### Listing of density and volume per atom for crystals that contain carbon

We calculate density and volume per atom for 16 crystals that contain carbon with PBEsol+D3(BJ), using VASP, and list them below. The atomic mass column needs no calculation. Each value derives from the formula.

<table>
<tr><th>crystal</th><th>structure</th><th>density (g/cm³)</th><th>mean atomic mass (u)</th><th>volume per atom (Å³)</th></tr>
<tr><td>CSO</td><td>R3m</td><td>1.7</td><td>20.02</td><td>19.5</td></tr>
<tr><td>CS2</td><td>Cmce</td><td>1.9</td><td>25.38</td><td>22.6</td></tr>
<tr><td>MgAl2C2</td><td>P-3m1</td><td>3.1</td><td>20.46</td><td>11.1</td></tr>
<tr><td>CO2</td><td>I-42d</td><td>3.2</td><td>14.67</td><td>7.5</td></tr>
<tr><td>SiC</td><td>P6_3mc</td><td>3.3</td><td>20.05</td><td>10.2</td></tr>
<tr><td>SiC</td><td>wurtzite</td><td>3.3</td><td>20.05</td><td>10.2</td></tr>
<tr><td>GeCN2</td><td>R-3m</td><td>3.4</td><td>28.16</td><td>13.7</td></tr>
<tr><td>Sc2C</td><td>antifluorite</td><td>4.0</td><td>33.97</td><td>14.0</td></tr>
<tr><td>Ti2HC</td><td>R-3m</td><td>4.8</td><td>27.19</td><td>9.4</td></tr>
<tr><td>TiC</td><td>rock salt</td><td>5.2</td><td>29.94</td><td>9.7</td></tr>
<tr><td>LaC2</td><td>I4/mmm</td><td>5.6</td><td>54.31</td><td>16.1</td></tr>
<tr><td>ZrC</td><td>rock salt</td><td>6.9</td><td>51.62</td><td>12.5</td></tr>
<tr><td>LaRh3C</td><td>Pm-3m</td><td>10.6</td><td>91.93</td><td>14.4</td></tr>
<tr><td>VWC2</td><td>R-3m</td><td>11.5</td><td>64.70</td><td>9.3</td></tr>
<tr><td>WC</td><td>Cmmm</td><td>14.7</td><td>97.93</td><td>11.1</td></tr>
<tr><td>Ta2C</td><td>CdI2 type</td><td>15.5</td><td>124.64</td><td>13.3</td></tr>
</table>

The table shows no consistent connection between mean atomic mass and volume per atom. The volume per atom is largest for CS2, at 22.6 Å³, and smallest for CO2, at 7.5 Å³.